### Computed band gaps for crystals of space group I-42m

The table holds 9 crystals of space group I-42m. It lists their band gaps. CP2K was used to compute these with PBE. The crystal structures were relaxed beforehand with PBEsol. Unlike the other values, the mean atomic mass is not computed. It comes from the formula alone.

```
crystal	band gap (eV)	mean atomic mass (u)
Nb3P	0.00	77.4
MnTl2GeTe4	0.00	130.8
Mo3P	0.00	79.7
Zn2InAgSe4	0.50	83.7
Zn2InAgTe4	0.63	108.0
Zn2InAgS4	1.09	60.2
TlAg2PS4	1.47	72.4
NaLaTi2O6	2.07	35.4
BaCaHf2O6	4.27	63.0
```

Crystals with a larger band gap mostly have a lower mean atomic mass. This is a tendency, not a strict rule. An exception: Zn2InAgTe4 has a band gap of 0.63 eV, above the 0.00 eV of Nb3P. Its mean atomic mass, 108.0 u, is higher than the 77.4 u of Nb3P. Only one element differs along Zn2InAgS4 1.09 eV, Zn2InAgSe4 0.50 eV, Zn2InAgTe4 0.63 eV. It moves down its group. The band gap does not follow a single direction. These results do not tell us whether every crystal here can be made. Some of them exist only on paper.